This exercise uses 7 point defects in crystals that contain cadmium. Their defect formation energy and gap between filled and empty levels come from calculations with PBE+D3(BJ) in VASP 6.6.1.

| crystal | crystal structure | defect | defect formation energy (eV) | gap between filled and empty levels (eV) |
|---|---|---|---|---|
| CdHgI4 | P-4m2 | Cd vacancy, cell of 23 atoms | 2.958 | 0.55 |
| Cd2I3Cl | R-3m | Cd interstitial, cell of 25 atoms | 1.315 | 0.00 |
| CdBr2 | R-3m | Br interstitial, cell of 37 atoms | 1.516 | 0.50 |
| Cd2Hg2I5Cl3 | Pmm2 | I interstitial, cell of 25 atoms | 0.947 | 0.00 |
| CdH2O2 | P-3m1 | Cd interstitial, +1% biaxial strain in the (0001) plane, cell of 46 atoms | 2.091 | 1.34 |
| ZnCdP2S6 | C2 | P vacancy, cell of 29 atoms | 2.712 | 0.29 |
| Cd2Sb2Te5 | P-3m1 | Sb vacancy, cell of 35 atoms | 1.715 | 0.00 |

As a rule, the defect formation energy is higher in the crystals whose gap between filled and empty levels is larger. The rule is not strict. The trend fails for the Br interstitial in CdBr2 and the P vacancy in ZnCdP2S6. Their gap between filled and empty levels values are 0.50 eV and 0.29 eV. Their defect formation energy values are 1.516 eV and 2.712 eV. The defect formation energy of the Br interstitial in CdBr2 is lower, although its gap between filled and empty levels is larger. The defect formation energy ranges from 0.947 eV for the I interstitial in Cd2Hg2I5Cl3 to 2.958 eV for the Cd vacancy in CdHgI4. The defect energies are for neutral defects. Atoms that are added or removed are exchanged with the pure elements.